The table lists 17 crystals that contain arsenic with their refractive index and elastic constant C12. I calculated all values with PBEsol in VASP 6.6.1.

```
crystal         structure  long-wavelength refractive index  C12 (GPa)
Rb3As5O9             P31m                             1.768          9
Ca3AsBr3            Pm-3m                             2.302         12
Na3AsS4           P-42_1c                             2.182         13
Na3AsS4             I-43m                             2.195         15
CsCdAs3O6              R3                             1.934         18
LiAl3As2Se2         P-4m2                             2.644         20
Ca2AsCl              P3m1                             2.275         21
KNa2AsO4            I-42m                             1.618         24
Ca2AsCl              R-3m                             2.479         25
SrMg2As2            P-3m1                             2.988         31
Al5As4P             I-4m2                             3.053         31
SrCa2As2            P-3m1                             2.741         33
YAsO4            I4_1/amd                             1.910         43
NbAsO5             P4/nmm                             2.117         61
ScNiAs       half-Heusler                             4.174         83
SrAs2O6             P-31m                             1.880        110
HgAs2O6             P-31m                             2.238        146
```

For refractive index, the range runs from 1.618 for KNa2AsO4 up to 4.174 for ScNiAs. In this table, the refractive index and the elastic constant C12 show no clear relation.